Computed minimum optical phonon frequency and mean nearest-neighbour distance of crystals that contain sulfur

Here we have 8 crystals that contain sulfur, and the table gives their minimum optical phonon frequency and mean nearest-neighbour distance as we calculate them with PBE+D3(BJ) in VASP.

| crystal | structure | min. optical phonon at Γ (cm⁻¹) | mean nearest-neighbour distance (Å) |
|---|---|---|---|
| ZnCdSeS | P3m1 | 41.39 | 2.4498 |
| Mo2Se3S | P3m1 | 31.08 | 2.4861 |
| TiSnS4 | C2/m | -91.11 | 2.4672 |
| Hf3Se2S4 | C2/m | 51.09 | 2.5558 |
| HfSeS | R3m | 95.76 | 2.5975 |
| Pt4SeS7 | P3m1 | 116.34 | 2.4005 |
| ZrHf2TiS8 | P2/m | 35.32 | 2.4944 |
| TaMoS4 | P-6m2 | 27.22 | 2.4328 |

Pt4SeS7 has the highest minimum optical phonon frequency in the table, 116.34 cm⁻¹, and TiSnS4 has the lowest, -91.11 cm⁻¹. If we plot mean nearest-neighbour distance against minimum optical phonon frequency for these crystals, we get no clear pattern. The 5 crystals that contain selenium have a mean minimum optical phonon frequency of 67.13 cm⁻¹, and the others have one of -9.52 cm⁻¹.

Here we follow the usual convention: the table gives imaginary phonon frequencies as negative values. Where one appears, the structure is not stable in this form.